# Net spin moments per atom in a set of crystals of space group Pmmm

The table below lists the net spin moments per atom of 9 crystals of space group Pmmm, as calculated with LDA in SIESTA. The underlying structures are those obtained from an earlier relaxation with PBE. Mean atomic masses are fixed by the chemical formula and therefore require no calculation.

| crystal | mean atomic mass (u) | net moment per atom (μB) |
|---|---|---|
| CoNiO2 | 37.4 | 0.000 |
| MnFe2Co2Ni7 | 57.9 | 1.310 |
| Fe2Co3Ni3 | 58.1 | 1.482 |
| SrHfRuPbO6 | 67.0 | 0.000 |
| Fe3Co4Pt5 | 114.9 | 1.448 |
| Ni2AuIr | 126.6 | 0.000 |
| Ni2CuIr | 93.3 | 0.000 |
| Fe3Co4Ni5 | 58.1 | 1.460 |
| TiNbV2O8 | 30.9 | 0.225 |

The mean atomic mass and the net spin moment per atom show no evident connection across these crystals.